Below are calculated shear modulus and longitudinal speed of sound for 19 crystals that contain zinc. Method: MACE-MPA-0, program: MACE.

```json
[
  {"crystal": "Zn4Bi3Sb", "structure": "P-6m2", "shear modulus (GPa)": 8.85, "longitudinal speed of sound (km/s)": 2.7},
  {"crystal": "Zn7SeS6", "structure": "Imm2", "shear modulus (GPa)": 30.45, "longitudinal speed of sound (km/s)": 5.1},
  {"crystal": "Zn2CdHg3Te6", "structure": "Cm", "shear modulus (GPa)": 14.91, "longitudinal speed of sound (km/s)": 3.0},
  {"crystal": "MgZn4CdO6", "structure": "P2/m", "shear modulus (GPa)": 53.14, "longitudinal speed of sound (km/s)": 6.0},
  {"crystal": "Zn3CdO4", "structure": "Cm", "shear modulus (GPa)": 31.16, "longitudinal speed of sound (km/s)": 5.2},
  {"crystal": "Zn4CdHg3Se8", "structure": "R3m", "shear modulus (GPa)": 16.61, "longitudinal speed of sound (km/s)": 3.3},
  {"crystal": "Mg3Zn2CuO6", "structure": "Cm", "shear modulus (GPa)": 36.70, "longitudinal speed of sound (km/s)": 6.4},
  {"crystal": "Zn2AgAu", "structure": "P4/mmm", "shear modulus (GPa)": 18.86, "longitudinal speed of sound (km/s)": 3.3},
  {"crystal": "MgZnAl4S8", "structure": "F-43m", "shear modulus (GPa)": 40.43, "longitudinal speed of sound (km/s)": 7.1},
  {"crystal": "YZn2", "structure": "cubic Laves", "shear modulus (GPa)": 36.69, "longitudinal speed of sound (km/s)": 4.2},
  {"crystal": "Zn3HgSe2S2", "structure": "P3m1", "shear modulus (GPa)": 24.09, "longitudinal speed of sound (km/s)": 4.1},
  {"crystal": "Mg2ZnBeTe4", "structure": "R3m", "shear modulus (GPa)": 17.66, "longitudinal speed of sound (km/s)": 4.0},
  {"crystal": "SrCaZnN2", "structure": "Cmcm", "shear modulus (GPa)": 35.43, "longitudinal speed of sound (km/s)": 5.4},
  {"crystal": "V2Zn3Al3", "structure": "C222", "shear modulus (GPa)": 49.66, "longitudinal speed of sound (km/s)": 5.7},
  {"crystal": "ZnGe3O4", "structure": "Cmmm", "shear modulus (GPa)": 27.18, "longitudinal speed of sound (km/s)": 5.9},
  {"crystal": "Ta3Nb3Zn4", "structure": "Amm2", "shear modulus (GPa)": 46.06, "longitudinal speed of sound (km/s)": 4.5},
  {"crystal": "Zn3HgSe4", "structure": "Cm", "shear modulus (GPa)": 20.01, "longitudinal speed of sound (km/s)": 3.7},
  {"crystal": "Ti2Zn", "structure": "P6_3/mmc", "shear modulus (GPa)": 57.91, "longitudinal speed of sound (km/s)": 5.8},
  {"crystal": "ZnO", "structure": "P4_2/mnm", "shear modulus (GPa)": 30.71, "longitudinal speed of sound (km/s)": 5.5}
]
```

Of all the crystals here, Zn4Bi3Sb has the lowest longitudinal speed of sound, 2.7 km/s, and MgZnAl4S8 the highest, 7.1 km/s. Shear modulus and longitudinal speed of sound tend to move together here. The crystals with a higher shear modulus mostly show a higher longitudinal speed of sound. This does not hold for Ta3Nb3Zn4 and ZnGe3O4, though: the shear modulus of Ta3Nb3Zn4 is higher (46.06 GPa compared with 27.18 GPa), yet its longitudinal speed of sound is lower than that of ZnGe3O4 (4.5 km/s compared with 5.9 km/s). The same thing happens with Ti2Zn and MgZnAl4S8. With 57.91 GPa, Ti2Zn has the higher shear modulus (against 40.43 GPa for MgZnAl4S8), but its longitudinal speed of sound is lower: 5.8 km/s against 7.1 km/s.